# Crystals that contain cadmium: Fermi velocity and formation energy

Listed here are 10 crystals that contain cadmium together with their Fermi velocity and formation energy, each value having been calculated at the PBE level in Quantum ESPRESSO.

```
crystal   structure  mean Fermi velocity (×10⁵ m/s)  formation energy (eV/atom)
CdCuO2       P4/mmm                           6.155                      -0.665
La2CdSn        Amm2                           1.830                      -0.545
LiCd        WC type                           9.474                      -0.171
CdCo2Si      P4/mmm                           3.199                      -0.170
ZrCd         P4/nmm                           3.990                      -0.122
CdSnSb2         R3m                           4.334                      -0.005
GaCd3          R-3m                           9.300                       0.032
Cd2Bi        P6/mmm                           8.655                       0.111
TaCd3    Cu3Au type                           5.202                       0.295
CdSiN2        P-6m2                           4.003                       0.741
```

At the upper end of the range of formation energies stands CdSiN2 with 0.741 eV/atom, and at the lower end CdCuO2 with -0.665 eV/atom. The values of the Fermi velocity and the formation energy vary independently of each other in this table, as far as can be seen. With Fermi velocities of 3.990 ×10⁵ m/s and 4.003 ×10⁵ m/s, ZrCd and CdSiN2 are almost alike in this respect, whereas their formation energies, -0.122 eV/atom and 0.741 eV/atom, are clearly apart.